**Calculated bulk modulus and density for crystals that contain potassium**

We look at 14 crystals that contain potassium. Their bulk modulus and density were calculated with PBE. The code was VASP.

```
crystal            structure  bulk modulus (GPa)  density (g/cm³)
KW3                    Fm-3m                 158           13.587
CsKNa2Au4               Pmmm                  18            7.213
KNaTa2O6              P4/mmm                 192            6.725
K2NbSbO6               Fm-3m                 163            4.971
KLuS2                   R-3m                  46            4.588
KPdF3       cubic perovskite                  69            4.229
CsK3Se6                   Cm                  13            3.516
CsKF2                 P4/mmm                  24            3.502
Rb3K3Ag2O2             P-4m2                  15            3.037
Cs2KScH6               Fm-3m                  17            2.851
KNa3Te2                P-4m2                  17            2.769
RbKSr2Cl6               Cmmm                  20            2.461
K3NaSe2                P-4m2                  17            2.297
KPH2                  P2_1/m                  11            1.419
```

There is a tendency here. A higher density mostly means a higher bulk modulus. CsK3Se6 and RbKSr2Cl6 are one exception. The density of CsK3Se6 is higher (3.516 g/cm³ against 2.461 g/cm³). But its bulk modulus is lower (13 GPa against 20 GPa). The same happens with CsKNa2Au4 and KPdF3. Here CsKNa2Au4 has a higher density of 7.213 g/cm³, while KPdF3 has 4.229 g/cm³. Still, the bulk modulus of CsKNa2Au4 is lower: 18 GPa, compared with 69 GPa for KPdF3. Consider the 3 crystals that contain oxygen. On average their bulk modulus is 123 GPa. The remaining crystals average 37 GPa.